Below are 15 crystals that contain titanium. Their minimum direct gaps were calculated with RPBE. The program was SIESTA. The crystal structures were relaxed beforehand with PBE. Unlike the other values, the mean atomic mass is fixed by the formula.

```
crystal            mean atomic mass (u)  minimum direct gap (eV)
ZrHfTi2O8 (Pm)                     41.1                    2.841
MgTi2O5 (Cmcm)                     25.0                    2.862
Ba2SrTi3O9 (P4mm)                  43.3                    2.420
Li2TiWO6 (R3)                      34.2                    2.953
ZrTiO4 (Cmmm)                      33.8                    2.180
HfTi3O8 (C2/m)                     37.5                    1.927
HfTi2Ge3O9 (P4mm)                  42.4                    2.448
HfTi2Pb3O9 (P4mm)                  69.3                    2.854
Zr2HfTiO8 (Cm)                     44.7                    3.049
HfTiPb2O6 (P4mm)                   73.7                    2.916
HfTi3O8 (P2/m)                     37.5                    1.950
Ba2HfTiO6 (Pmm2)                   59.7                    2.831
BaTiAl2O6 (R32)                    33.5                    1.717
CdTiO3 (R-3)                       41.7                    3.130
Sc2TiSiO7 (Cm)                     25.3                    4.063
```

No crystal in the table has a minimum direct gap above that of Sc2TiSiO7, which is 4.063 eV. No crystal has one below that of BaTiAl2O6, which is 1.717 eV. Compare the minimum direct gap with the mean atomic mass. No clear pattern appears. MgTi2O5 and Ba2HfTiO6 have nearly the same minimum direct gap: 2.862 eV and 2.831 eV. Their mean atomic masses differ clearly: 25.0 u and 59.7 u.